**Point defects in crystals that contain oxygen and their gap between filled and empty levels and maximum shift of a host atom**

The table lists 12 point defects in crystals that contain oxygen. For each crystal it gives the gap between filled and empty levels and maximum shift of a host atom. All values were calculated with LDA in Quantum ESPRESSO 7.5.

<table>
<tr><th>crystal</th><th>crystal structure</th><th>defect</th><th>gap between filled and empty levels (eV)</th><th>max. shift of a host atom (Å)</th></tr>
<tr><td>Si2CO6</td><td>C2</td><td>Si-on-C antisite, cell of 36 atoms</td><td>6.3</td><td>0.23</td></tr>
<tr><td>SiO2</td><td>P4_12_12</td><td>O vacancy, cell of 23 atoms</td><td>5.5</td><td>1.04</td></tr>
<tr><td>GeSn3O8</td><td>Immm</td><td>O vacancy (site 2 of 3), cell of 23 atoms</td><td>1.6</td><td>0.54</td></tr>
<tr><td>HfO2</td><td>P4_2/nmc</td><td>Hf interstitial, cell of 25 atoms</td><td>1.0</td><td>0.23</td></tr>
<tr><td>AlGaIn2O6</td><td>P-6m2</td><td>Al interstitial, cell of 31 atoms</td><td>0.0</td><td>0.79</td></tr>
<tr><td>NaLiNb2O6</td><td>R3</td><td>Na-on-Nb antisite (site 2 of 2), cell of 40 atoms</td><td>0.0</td><td>0.42</td></tr>
<tr><td>MgZn4CdO6</td><td>P3m1</td><td>Zn vacancy (site 3 of 4), cell of 35 atoms</td><td>0.0</td><td>0.26</td></tr>
<tr><td>BaTiO3</td><td>cubic perovskite</td><td>Ba vacancy, cell of 39 atoms</td><td>0.0</td><td>0.06</td></tr>
<tr><td>BaAu2O4</td><td>I4_1/a</td><td>Au vacancy, cell of 27 atoms</td><td>0.0</td><td>0.25</td></tr>
<tr><td>ZrTi2Pb3O9</td><td>P4mm</td><td>Zr interstitial, cell of 31 atoms</td><td>0.0</td><td>1.00</td></tr>
<tr><td>MgO2</td><td>Pa-3</td><td>Li interstitial, cell of 25 atoms</td><td>0.0</td><td>0.26</td></tr>
<tr><td>CaMg3O8</td><td>R-3</td><td>Mg vacancy, cell of 23 atoms</td><td>0.0</td><td>0.41</td></tr>
</table>

No clear link between the maximum shift of a host atom and the gap between filled and empty levels appears in this table.